### Defect formation energy and maximum gap near the Fermi level computed for point defects in crystals that contain sulfur

The following table gives calculated values of defect formation energy and maximum gap near the Fermi level for 14 point defects in crystals that contain sulfur. All calculations used PBEsol and were run in ABINIT 10.8.3.

| crystal | crystal structure | defect | defect formation energy (eV) | max. gap near the Fermi level (eV) |
|---|---|---|---|---|
| Ga2CS | R3m | Ga interstitial, cell of 29 atoms | 3.770 | 0.3 |
| Zn3SeS2 | I-4m2 | S interstitial, −1.5% biaxial strain in the (001) plane, cell of 31 atoms | 2.120 | 1.7 |
| BiSbS3 | C2 | Sb-on-Bi antisite, cell of 30 atoms | 0.166 | 0.9 |
| SnS2 | Fd-3m | Sn vacancy, cell of 23 atoms | 3.463 | 0.7 |
| Zn3P2S8 | P-4n2 | Zn vacancy (site 1 of 2), cell of 25 atoms | 2.668 | 1.8 |
| BaB2S4 | Cc | B interstitial, cell of 29 atoms | 2.567 | 0.9 |
| Li2S | I4/mmm | Li vacancy, −1% biaxial strain in the (001) plane, cell of 47 atoms | 1.334 | 3.2 |
| MgCd5Se3S3 | Pm | Se vacancy (next to 4 Cd), cell of 23 atoms | 2.672 | 1.4 |
| Cd6SeS5 | P3m1 | Li interstitial, cell of 37 atoms | -0.123 | 0.9 |
| LiSbS3 | R3c | S vacancy, cell of 29 atoms | 0.016 | 0.3 |
| Ag3AsS3 | R3c | As interstitial, cell of 29 atoms | 0.907 | 0.7 |
| Zn2SeS | Cm | Zn vacancy (site 2 of 6), cell of 23 atoms | 3.063 | 1.5 |
| MgAl2S4 | Pnma | Al-on-Mg antisite, cell of 28 atoms | 2.269 | 2.7 |
| AlInS3 | P6_3/mmc | S vacancy (4-fold site), cell of 29 atoms | 1.914 | 1.0 |

Plotting the maximum gap near the Fermi level against the defect formation energy for these entries gives no recognizable trend. All defects are taken as neutral. Their energies are given for exchange of atoms with the pure elements.